### Computed mean nearest-neighbour distance and formation energy in crystals that contain beryllium

The mean nearest-neighbour distance and formation energy shown below were computed for 18 crystals that contain beryllium using MACE-MPA-0+D3(BJ) in MACE.

```
crystal,structure,mean nearest-neighbour distance (Å),formation energy (eV/atom)
BeCd2HgS4,Pmm2,2.31,-0.625
BeS,zinc blende,2.08,-1.153
Zn2Be3Cd2S7,R3m,2.20,-0.826
BeSe,wurtzite,2.24,-0.777
BeO,wurtzite,1.64,-2.908
ZnBe3Se3S,R3m,2.20,-0.805
Be2SiGeAs2P2,P1,2.20,-0.255
Be2SiGeAs3P,P1,2.21,-0.212
ZnBeSe2,R3m,2.28,-0.690
BeS,P-3m1,2.08,-1.025
Zn2Be3Cd2Te7,R3m,2.54,-0.266
BeCdTeSe,P3m1,2.46,-0.271
Zn3BeO4,P3m1,1.85,-1.782
BeSnAs2,R3m,2.37,-0.075
Zn3Be2O5,Imm2,1.77,-2.020
BeS,NiAs type,2.29,-0.654
BeTe,wurtzite,2.44,-0.292
ZnBe3Te3S,R3m,2.30,-0.437
```

On the whole, the formation energy is higher where the mean nearest-neighbour distance is larger, although the trend is not strict. An example of an exception is provided by BeCd2HgS4 and Be2SiGeAs2P2. The mean nearest-neighbour distance is larger for BeCd2HgS4 (2.31 Å) than for Be2SiGeAs2P2 (2.20 Å), but the formation energy is lower for BeCd2HgS4, at -0.625 eV/atom against -0.255 eV/atom. Another exception is found in BeTe and Be2SiGeAs3P. Here BeTe has the larger mean nearest-neighbour distance, 2.44 Å against 2.21 Å for Be2SiGeAs3P, while its formation energy of -0.292 eV/atom is lower than that of Be2SiGeAs3P, which is -0.212 eV/atom.